The following table summarises the defect formation energy, maximum shift of a host atom and outward shift of the neighbours obtained so far for 7 point defects in crystals that contain cobalt. Every value comes from a calculation with MACE-MPA-0, run in MACE.

| crystal | crystal structure | defect | defect formation energy (eV) | max. shift of a host atom (Å) | mean outward shift of neighbours (Å) |
|---|---|---|---|---|---|
| Co3Sn2S2 | R-3m | S-on-Co antisite, cell of 28 atoms | 2.7 | 0.55 | 0.472 |
| HfCoNiSi2 | I-4m2 | Si-on-Ni antisite, cell of 25 atoms | 1.6 | 0.13 | 0.128 |
| Sr2LiCoN2 | P4_2/mnm | Li-on-Co antisite, cell of 24 atoms | 0.0 | 0.09 | 0.052 |
| Th2Co17 | R-3m | Th vacancy, cell of 37 atoms | 4.1 | 0.09 | -0.028 |
| Co3W | P6_3/mmc | W vacancy, cell of 23 atoms | 3.3 | 0.04 | -0.029 |
| FeCo | CsCl type | Co vacancy, cell of 31 atoms | 1.7 | 0.06 | -0.062 |
| Fe2Co3 | I4/mmm | Co vacancy (8-fold site), cell of 24 atoms | 1.6 | 0.09 | -0.072 |

The table suggests that a larger maximum shift of a host atom goes, more often than not, with a larger outward shift of the neighbours. Against this trend, the Co vacancy in Fe2Co3 combines a larger maximum shift of a host atom than the W vacancy in Co3W (0.09 Å versus 0.04 Å) with an outward shift of the neighbours that is smaller (-0.072 Å versus -0.029 Å). Among these crystals, the S-on-Co antisite in Co3Sn2S2 has the largest maximum shift of a host atom, at 0.55 Å, while the W vacancy in Co3W has the smallest, at 0.04 Å.

The defects are neutral, and their energies refer to atoms exchanged with the pure elements.